# Calculated values of maximum gap near the Fermi level and maximum atomic spin moment for bismuth-doped crystals

The following table reports calculated maximum gap near the Fermi level and maximum atomic spin moment for 8 bismuth-doped crystals, obtained with r2SCAN in VASP.

| crystal | crystal structure | defect | max. gap near the Fermi level (eV) | max. spin moment of an atom (μB) |
|---|---|---|---|---|
| Rb2PbCl6 | Fm-3m | Bi-doped, cell of 36 atoms | 3.184 | 0.132 |
| Mg2HfGeO6 | R3 | Bi-doped, cell of 40 atoms | 2.529 | 0.179 |
| Zr2HfTiO8 | I-4 | Bi-doped, cell of 48 atoms | 2.336 | 0.176 |
| MgSe | zinc blende | Bi-doped, cell of 54 atoms | 1.831 | 0.323 |
| SiS2 | I-42d | Bi-doped, cell of 48 atoms | 1.797 | 0.140 |
| Si3N4 | I-43d | Bi-doped, cell of 28 atoms | 1.767 | 0.154 |
| GeSe2 | I-42d | Bi-doped, cell of 48 atoms | 1.101 | 0.140 |
| Al2CuAsSe2 | I-4m2 | Bi-doped, cell of 30 atoms | 0.544 | 0.226 |

No systematic correlation between the maximum atomic spin moment and the maximum gap near the Fermi level is apparent in these data.